We calculated the change in volume per atom, distance to the site's neighbours and substitution energy of 10 point defects in crystals that contain nickel with HSE06, using the unnamed code. The results are listed below.

```
crystal,crystal structure,defect,change in volume (%),mean distance to neighbours (Å),substitution energy (eV)
Al3Ni2,P-3m1,"Co-doped, cell of 45 atoms",-0.2,2.505,0.9
NbAl5Ni2,I4/mmm,"Co-doped, cell of 32 atoms",-0.4,2.548,0.6
Ni2Si3,P6_3/mmc,"Co-doped, cell of 30 atoms",-0.2,2.314,0.4
Al4Ni3Rh,P4/mmm,"Cu-doped, cell of 32 atoms",0.7,2.505,1.0
CaNiGe,P4/nmm,"In-doped, cell of 24 atoms",2.5,2.690,0.4
HfNi2Si2,I4/mmm,"Al-doped, cell of 25 atoms",1.4,2.409,0.9
In2Ni3Se2,R-3m,"Te-doped, cell of 28 atoms",1.4,2.403,0.8
CaAl2Ni3,P6/mmm,"Sr-doped, cell of 36 atoms",0.9,3.214,0.5
Ni2Ge,P6_3/mmc,"Co-doped, cell of 36 atoms",-0.2,2.593,1.1
Ta2Ni3,P4/nmm,"V-doped, cell of 40 atoms",-0.9,2.516,0.7
```

The distance to the site's neighbours does not follow the substitution energy in any clear way here.

Defect energies are given for neutral defects, with atoms exchanged with the pure elements.